## Crystals of the CdI2 type: band gaps

I ran RPBE calculations in GPAW for 7 crystals of the CdI2 type. The table gives their band gaps. The crystal structures had been relaxed beforehand with PBE+D3(BJ), a different method from the one used here. The mean atomic mass is simply taken from the composition.

```
crystal  mean atomic mass (u)  band gap (eV)
SnSe2                    92.2            0.4
VSe2                     69.6            0.0
HfS2                     80.9            0.9
MoS2                     53.4            0.0
HfO2                     70.2            4.6
HfTe2                   144.6            0.0
ZrS2                     51.8            0.6
```

VSe2 has a mean atomic mass of 69.6 u and HfO2 one of 70.2 u, nearly the same. The band gap is 0.0 eV for VSe2 but 4.6 eV for HfO2. In this set, the band gap doesn't follow the mean atomic mass in any clear direction. The 3 crystals that contain hafnium have a mean band gap of 1.8 eV. The others average 0.2 eV.